# Crystals of space group R3m that contain tellurium and their formation energy and volume per atom

Table entries give the formation energy and volume per atom for 8 crystals of space group R3m that contain tellurium. These values come from PET-OMAD-S calculations carried out in UPET. The mean atomic mass is not a calculated result. It follows directly from the chemical formula.

```
crystal,mean atomic mass (u),formation energy (eV/atom),volume per atom (Å³)
AgBiTe2,143.01,0.039,36.4
ZnHg2PbTe4,148.02,-0.171,35.2
SrLi4TeC,36.43,-0.216,17.4
ZnHgTeSe,118.14,-0.290,28.3
Cd4SnTe4Se,115.77,-0.305,26.7
Lu4TeSeC2,116.31,-0.482,24.0
MgPb4TeSe4,129.66,-0.604,27.8
Cs4SnTe3S,118.36,-0.862,45.5
```

The volume per atom ranges from 17.4 Å³ for SrLi4TeC to 45.5 Å³ for Cs4SnTe3S. A higher mean atomic mass usually goes together with a larger volume per atom in this table. ZnHg2PbTe4 and Cs4SnTe3S run against this tendency. ZnHg2PbTe4 has the higher mean atomic mass (148.02 u against 118.36 u), yet its volume per atom is smaller (35.2 Å³ against 45.5 Å³). ZnHgTeSe and Cs4SnTe3S have nearly the same mean atomic mass, at 118.14 u and 118.36 u. Their volumes per atom, however, differ clearly: 28.3 Å³ and 45.5 Å³.